### Mean nearest-neighbour distance, minimum direct gap and density of crystals of space group Pnma that contain oxygen

This table contains 16 crystals of space group Pnma that contain oxygen with their mean nearest-neighbour distance, minimum direct gap and density, calculated with r2SCAN in VASP. The mean atomic mass is not a calculated result. It follows from the chemical formula.

| crystal | mean nearest-neighbour distance (Å) | minimum direct gap (eV) | density (g/cm³) | mean atomic mass (u) |
|---|---|---|---|---|
| La2TiO5 | 2.074 | 4.0 | 5.4 | 50.71 |
| TiO2 | 1.830 | 3.8 | 2.7 | 26.62 |
| SrGaBO4 | 1.670 | 4.4 | 4.7 | 33.16 |
| BaGaBO4 | 1.682 | 4.4 | 5.4 | 40.27 |
| SrHfO3 | 2.167 | 4.8 | 7.7 | 62.82 |
| LiScO2 | 1.994 | 4.9 | 3.0 | 20.97 |
| HfO2 | 2.128 | 3.9 | 11.9 | 70.16 |
| ZnIn2O4 | 2.002 | 1.2 | 6.6 | 51.29 |
| PbZrO3 | 2.194 | 3.2 | 8.1 | 69.28 |
| MgTiO3 | 1.971 | 2.9 | 4.1 | 24.03 |
| KClO3 | 1.750 | 6.2 | 2.4 | 24.51 |
| Ca2SiO4 | 1.831 | 4.9 | 3.0 | 24.61 |
| ZnGeO3 | 1.917 | 2.7 | 6.6 | 37.20 |
| BaO2 | 1.820 | 4.1 | 5.6 | 56.44 |
| SrSnO3 | 2.155 | 2.6 | 6.3 | 50.87 |
| ZrO2 | 1.999 | 4.9 | 3.2 | 41.07 |

Crystals with a higher density tend to have a higher mean atomic mass. The tendency does not hold for MgTiO3 compared with TiO2. Although MgTiO3 has the higher density (4.1 g/cm³, against 2.7 g/cm³ for TiO2), its mean atomic mass of 24.03 u is lower than the 26.62 u of TiO2. Density is lower for TiO2 than for MgTiO3. The atoms of TiO2 are heavier, so this is due to their larger volume per atom: 16.7 Å³ against 9.8 Å³.